The table lists the density of states near the Fermi level and change in volume per atom of 14 point defects in crystals that contain sulfur, calculated with r2SCAN+D3(BJ) in VASP 6.6.1.

```
crystal    crystal structure                      defect  DOS within 0.4 eV of the Fermi level (states/eV per atom)  change in volume (%)
HfTaTe2S2               P3m1                      25% Br                                                      0.436                -2.150
Nb2W2SeS7               P3m1                    14.3% Sb                                                      0.298                 2.850
W3MoTe6S2                 Pm                    16.7% Cl                                                      0.243                -2.859
W4Te5S3                   Pm                      25% Ta                                                      0.314                 0.795
VWTe2S2                P-6m2  In-doped, cell of 24 atoms                                                      0.513                 1.598
NbWSe2S2               P-6m2                    12.5% Sb                                                      0.377                 2.391
HfTiSe2S2               P2/m  In-doped, cell of 24 atoms                                                      0.251                 1.578
Ta2W2TeS7               P3m1   P-doped, cell of 36 atoms                                                      0.339                -0.068
GeSeS                  P-3m1  Hf-doped, cell of 24 atoms                                                      0.165                 1.937
TiPt3Se7S                 Pm                    14.3% Br                                                      0.313                 0.753
NbS2               CdI2 type                    12.5% Se                                                      0.515                 2.015
ZrTiSeS3                P3m1  Bi-doped, cell of 24 atoms                                                      0.395                 0.535
TaMoSeS3                P3m1   I-doped, cell of 24 atoms                                                      0.223                 3.634
HfTeS                   P3m1  As-doped, cell of 27 atoms                                                      0.121                -0.041
```

In this set, the change in volume per atom is largest for I-doped TaMoSeS3 (3.634 %) and smallest for W3MoTe6S2 with 16.7% Cl (-2.859 %). Here the density of states near the Fermi level does not follow the change in volume per atom in any obvious way. Compare In-doped VWTe2S2 and In-doped HfTiSe2S2. Their changes in volume per atom are close, 1.598 % and 1.578 %, yet their densities of states near the Fermi level are 0.513 states/eV per atom and 0.251 states/eV per atom.